Crystals of space group I-4m2 that contain carbon: calculated band gaps

Here we compare 6 crystals of space group I-4m2 that contain carbon in terms of their band gaps. The values were computed with LDA, using FLEUR MaX-R8.1. The geometries used here come from an earlier relaxation with r2SCAN. It should be kept in mind that the mean atomic mass follows from the formula alone and is not a computed result.

```
crystal	band gap (eV)	mean atomic mass (u)
Sc2H2C	0.8	21
Lu2H2C	0.5	73
In2H2C	0.5	49
Y2H2C	0.4	38
Si5C	0.0	25
La2H2C	0.0	58
```

Knowing the mean atomic mass of a crystal here tells us little about its band gap, since the two do not appear to be related in any clear way. In the series Sc2H2C 0.8 eV, Y2H2C 0.4 eV, La2H2C 0.0 eV, only one element changes, moving down a group of the periodic table, and the band gap falls at every step.

Band gaps calculated with LDA are usually smaller than measured ones.